Below, distance to the site's neighbours and substitution energy for 12 gallium-doped crystals. All of it was calculated in UPET at the PET-OMat-S level.

| crystal | crystal structure | defect | mean distance to neighbours (Å) | substitution energy (eV) |
|---|---|---|---|---|
| TiO2 | P4_2/mnm | Ga-doped, cell of 24 atoms | 2.01 | 5.438 |
| Si3GeO8 | P2/m | Ga-doped, cell of 48 atoms | 1.95 | 3.855 |
| Si2SnN4 | Pm | Ga-doped, cell of 28 atoms | 1.89 | 3.338 |
| Al3CoNi2 | P-3m1 | Ga-doped, cell of 36 atoms | 2.50 | 0.597 |
| Si2Ge | Cm | Ga-doped, cell of 36 atoms | 2.41 | 0.300 |
| SnSb2Te4 | – | Ga-doped, sheet, cell of 28 atoms | 3.08 | 0.134 |
| SiGe | P-3m1 | Ga-doped, cell of 36 atoms | 2.44 | 0.133 |
| Al6InSb7 | R3m | Ga-doped, cell of 56 atoms | 2.68 | −0.209 |
| Si3Sn | R3m | Ga-doped, cell of 28 atoms | 2.40 | −0.287 |
| SiGe4Sn3 | P-43m | Ga-doped, cell of 32 atoms | 2.53 | −0.317 |
| Hg3Te2S | P3m1 | Ga-doped, cell of 24 atoms | 2.70 | −0.464 |
| Fe2CoNi2 | I4/mmm | Ga-doped, cell of 25 atoms | 2.54 | −0.705 |

Crystals with a larger distance to the site's neighbours tend to have a lower substitution energy, though not in every case. Compare Ga-doped SnSb2Te4 and Ga-doped SiGe4Sn3. The distance to the site's neighbours of Ga-doped SnSb2Te4 is larger (3.08 Å against 2.53 Å), but its substitution energy is higher (0.134 eV against −0.317 eV). The same thing happens with Ga-doped Al3CoNi2 and Ga-doped Si3Sn. Ga-doped Al3CoNi2 has the larger distance to the site's neighbours of the two, 2.50 Å compared with 2.40 Å, and still its substitution energy of 0.597 eV is higher than that of Ga-doped Si3Sn, which is −0.287 eV. The mean distance to the site's neighbours is 2.27 Å for the 6 crystals that contain silicon and 2.58 Å for all the others. Looking at distance to the site's neighbours, the range runs from 1.89 Å for Ga-doped Si2SnN4 up to 3.08 Å for Ga-doped SnSb2Te4.

The defects are neutral, and their energies refer to atoms exchanged with the pure elements.